A table of crystals of four elements with their formation energy and density of states near the Fermi level

For 15 crystals of four elements, the table gives the formation energy and density of states near the Fermi level. These are calculated values, obtained with PBE in the unnamed plane-wave code. The mean atomic mass is not a result of the calculations. It follows directly from the formula of each crystal.

\begin{tabular}{lrrr}
\hline
crystal & formation energy (eV/atom) & DOS within 0.2 eV of the Fermi level (states/eV per atom) & mean atomic mass (u) \\
\hline
Ca3Al2GaSb (Imm2) & -0.49 & 0.4 & 52.2 \\
GaHgTeSe (P4/mmm) & -0.14 & 0.4 & 119.2 \\
CaMgTi2P4 (P4/mmm) & -0.75 & 0.3 & 35.5 \\
HfTi2TaSi4 (Pmmm) & -0.42 & 0.6 & 70.9 \\
Zr2Mo2Si3Ge (Pm) & -0.31 & 0.8 & 66.4 \\
Ta2RuCN2 (Cm) & -0.39 & 0.3 & 83.8 \\
Ba2HfNbO6 (P4/mmm) & -3.06 & 0.3 & 64.2 \\
Al2In2Sb3As (Imm2) & 0.03 & 0.5 & 90.5 \\
SrZrTi2O6 (R32) & -2.91 & 0.4 & 37.1 \\
Ba2TaBiO6 (P4/mmm) & -2.37 & 0.1 & 76.1 \\
Cd4Te2SeS (P2/m) & -0.36 & 0.3 & 102.0 \\
Ti3Ni3SiGe2 (P-6) & -0.70 & 0.6 & 54.8 \\
YNbBe2Si2 (P-3m1) & -0.56 & 0.2 & 42.7 \\
AlCoAgSb (Pmn2\_1) & 0.03 & 0.6 & 78.9 \\
HfTiNb3Ru5 (Pm) & -0.43 & 0.7 & 101.0 \\
\hline
\end{tabular}

Of the crystals in the table, 3 contain oxygen. Their mean formation energy is -2.78 eV/atom, while that of the others is -0.37 eV/atom. There is a tendency for the mean atomic mass and the formation energy to rise together: crystals with a higher mean atomic mass usually have a higher formation energy. Ba2TaBiO6 and Ca3Al2GaSb go against this. Although Ba2TaBiO6 has the higher mean atomic mass of the two (76.1 u and 52.2 u), its formation energy of -2.37 eV/atom is lower than the -0.49 eV/atom of Ca3Al2GaSb.